The table below lists the elastic constant C33, shear modulus and longitudinal speed of sound of 10 crystals that contain lead, all calculated with PET-OMat-S in UPET 0.3.1.

| crystal | structure | C33 (GPa) | shear modulus (GPa) | longitudinal speed of sound (km/s) |
|---|---|---|---|---|
| HgPdPb4 | I422 | 90.2 | 12.31 | 2.3 |
| SrMnPb2 | I4/mmm | 30.3 | 12.92 | 2.4 |
| PtPb | NiAs type | 191.8 | 22.84 | 2.8 |
| PdPb | NiAs type | 116.2 | 16.61 | 3.0 |
| SnPbTe2 | R-3m | 53.1 | 19.59 | 3.0 |
| SnPb2Te2Se | P-3m1 | 55.4 | 20.13 | 3.0 |
| SiGe2Pb3 | P3m1 | 79.8 | 23.89 | 3.3 |
| Zr10Pb7 | P-31m | 180.9 | 50.37 | 4.1 |
| BaFe2PbO6 | P4/mmm | 194.4 | 69.16 | 5.4 |
| TiNbPb2O6 | P4/mmm | 291.5 | 74.81 | 5.8 |

The shear modulus is highest for TiNbPb2O6 (74.81 GPa) and lowest for HgPdPb4 (12.31 GPa). Crystals with a higher shear modulus tend, on the whole, to have a higher longitudinal speed of sound as well. This does not hold for every pair. Although the shear modulus of PtPb (22.84 GPa) is higher than that of PdPb (16.61 GPa), the longitudinal speed of sound of PtPb is lower: 2.8 km/s against 3.0 km/s.